Layer spacing, mean nearest-neighbour distance and net spin moment per atom of sheets that contain tellurium, computed values

All layer spacing, mean nearest-neighbour distance and net spin moment per atom values for the 6 sheets that contain tellurium below were calculated in GPAW 26.7.0 at the PBE+D3(BJ) level.

\begin{tabular}{lrrrr}
\hline
crystal & form & layer spacing (Å) & mean nearest-neighbour distance (Å) & net moment per atom (μB) \\
\hline
Fe2TeSe & 3 layers & 6.007 & 2.44 & 0.9 \\
VTeSe & turned 180°, Se over a hollow & 6.293 & 2.55 & 0.3 \\
FeTe & 3 layers & 6.318 & 2.56 & 1.0 \\
CrSiTe3 & 2 layers & 6.684 & 2.52 & 0.6 \\
CeTe3 & 2 layers & 12.512 & 3.15 & 0.2 \\
MnBi2Te4 & turned 180°, Te over Te & 14.608 & 2.96 & 0.7 \\
\hline
\end{tabular}

The layer spacing and the mean nearest-neighbour distance tend to rise together: where the layer spacing is larger, the mean nearest-neighbour distance is mostly larger too. CrSiTe3 and VTeSe go against this: CrSiTe3 has the larger layer spacing of the two (6.684 Å against 6.293 Å), yet its mean nearest-neighbour distance is smaller (2.52 Å against 2.55 Å). The layer spacing is largest for MnBi2Te4, at 14.608 Å, and smallest for Fe2TeSe, at 6.007 Å.